### Calculated mean nearest-neighbour distance and density of crystals that contain sodium

The table lists the mean nearest-neighbour distance and density of 11 crystals that contain sodium, as calculated with r2SCAN in the unnamed plane-wave code. The mean atomic mass column is obtained from the formula alone, not from the calculations.

| crystal | mean atomic mass (u) | mean nearest-neighbour distance (Å) | density (g/cm³) |
|---|---|---|---|
| NaCrO2 (R-3m) | 26.7 | 2.10 | 4.359 |
| Na2NiO2 (Immm) | 27.3 | 2.05 | 3.741 |
| Na3CrCl6 (P-31c) | 33.4 | 2.49 | 2.299 |
| NaNbS3 (R3c) | 42.4 | 2.39 | 3.229 |
| Na3PSe4 (I-43m) | 52.0 | 2.51 | 3.536 |
| KNa3Ga6 (I4mm) | 52.6 | 2.78 | 3.607 |
| Na3InSe2 (Pmmm) | 57.0 | 2.77 | 3.006 |
| Na5AgTe3 (P-62m) | 67.3 | 2.94 | 3.391 |
| NaSiPb (P6_3/mmc) | 86.1 | 3.00 | 6.115 |
| KNaBi8I2O12 (Immm) | 90.8 | 2.35 | 5.880 |
| Na4AgAu3Te2Se2 (Fmm2) | 100.3 | 2.90 | 7.122 |

The mean nearest-neighbour distance of NaSiPb, 3.00 Å, is the largest value in the table. At the other end, 2.05 Å is obtained for Na2NiO2. Crystals with a higher mean atomic mass tend to have a larger mean nearest-neighbour distance as well. An exception is found for KNaBi8I2O12 and KNa3Ga6: the mean atomic mass of KNaBi8I2O12 is higher (90.8 u against 52.6 u), yet its mean nearest-neighbour distance is smaller (2.35 Å against 2.78 Å). Another exception is given by Na4AgAu3Te2Se2 and NaSiPb. The higher mean atomic mass is found for Na4AgAu3Te2Se2 (100.3 u against 86.1 u), but its mean nearest-neighbour distance of 2.90 Å is smaller than the 3.00 Å of NaSiPb.